# Table of density, lattice parameter a and formation energy for crystals of space group P312

The following table gives the density, lattice parameter a and formation energy for 8 crystals of space group P312. The values are results of r2SCAN calculations run in the unnamed plane-wave code. Mean atomic masses are also listed. They follow from the formula of each crystal rather than from the calculations.

```
crystal   density (g/cm³)  a (Å)  formation energy (eV/atom)  mean atomic mass (u)
Ta6C2N               15.2  5.361                      -0.803                124.86
VMoN2                 7.8  4.853                      -0.856                 43.73
ZrMoN2                8.1  5.146                      -1.022                 53.80
HfMoN2               11.5  5.114                      -1.028                 75.61
TiMoN2                7.3  4.943                      -1.124                 42.96
KMnCuCl6              2.6  6.296                      -1.297                 41.14
CaBiAsO6              5.9  5.204                      -1.675                 46.66
SrMoTeO6              5.1  5.404                      -2.008                 45.24
```

Ordering the crystals by density shows that the formation energy mostly follows. Those with a higher density usually have a higher formation energy. A counterexample is provided by HfMoN2 and VMoN2. The former has the higher density, 11.5 g/cm³ as opposed to 7.8 g/cm³, but the lower formation energy, -1.028 eV/atom as opposed to -0.856 eV/atom.

Taken as a group, the 5 crystals that contain nitrogen have a mean formation energy of -0.967 eV/atom, against -1.660 eV/atom for the rest of the table. Of all crystals listed, Ta6C2N shows the highest formation energy (-0.803 eV/atom). At the other end of the range stands SrMoTeO6, with -2.008 eV/atom.

It should be kept in mind that not every crystal considered here is known to be synthesisable. Some exist only as calculated structures.